The table below lists the Fermi velocity and density of states near the Fermi level of 15 crystals of space group P4/mmm, all calculated with LDA in VASP. Structure relaxation was done in an earlier step, using PBEsol.

```
crystal,mean Fermi velocity (×10⁵ m/s),DOS within 0.2 eV of the Fermi level (states/eV per atom)
TiTaC2,6.905,0.297
TiNbC2,6.343,0.322
ZnAgPt2,9.263,0.332
TaNbCN,8.541,0.405
Al2RhRu,5.489,0.408
TiVC2,4.370,0.418
LaZnPt2,6.172,0.419
ZnTlPt2,5.288,0.452
TaWCN,6.462,0.513
TiVN2,5.114,0.636
TiCrN2,3.548,0.636
ZrCrCN,3.347,0.658
V2MnFe,2.354,1.051
AgRu,3.726,1.386
CuIr,3.512,1.491
```

If you sort by Fermi velocity, ZnAgPt2 comes out on top with 9.263 ×10⁵ m/s, while V2MnFe sits at the bottom with 2.354 ×10⁵ m/s. The Fermi velocity mostly runs against the density of states near the Fermi level: when the density of states near the Fermi level is higher, the Fermi velocity is usually lower. One exception is TaWCN. Its density of states near the Fermi level is higher than that of Al2RhRu (0.513 states/eV per atom against 0.408 states/eV per atom), yet its Fermi velocity is higher (6.462 ×10⁵ m/s against 5.489 ×10⁵ m/s). Similar density of states near the Fermi level does not guarantee similar Fermi velocity: TaNbCN has 0.405 states/eV per atom and 8.541 ×10⁵ m/s, while Al2RhRu has 0.408 states/eV per atom and 5.489 ×10⁵ m/s. Grouping the rows helps here: the crystals that contain tantalum, 3 in all, have a mean Fermi velocity of 7.303 ×10⁵ m/s, and the others have a mean of 4.877 ×10⁵ m/s.